### Calculated values of band gap and mean nearest-neighbour distance for crystals with the zinc-blende structure

The following table contains calculated band gap and mean nearest-neighbour distance for 7 crystals with the zinc-blende structure. The calculations were done with AM05 in VASP 6.6.1. Unlike the other columns, the mean atomic mass was not calculated but obtained from the formula.

| crystal | band gap (eV) | mean atomic mass (u) | mean nearest-neighbour distance (Å) |
|---|---|---|---|
| GaBi | 0.00 | 139 | 2.750 |
| GaP | 1.54 | 50 | 2.356 |
| GaAs | 0.46 | 72 | 2.455 |
| GaSb | 0.00 | 96 | 2.653 |
| SiGe | 0.53 | 50 | 2.409 |
| InGe | 0.00 | 94 | 2.659 |
| GaN | 1.83 | 42 | 1.946 |

The band gap and the mean nearest-neighbour distance mostly move in opposite directions in this table: a larger band gap usually goes with a smaller mean nearest-neighbour distance.

As is usual for AM05, the calculated band gaps are likely smaller than measured values.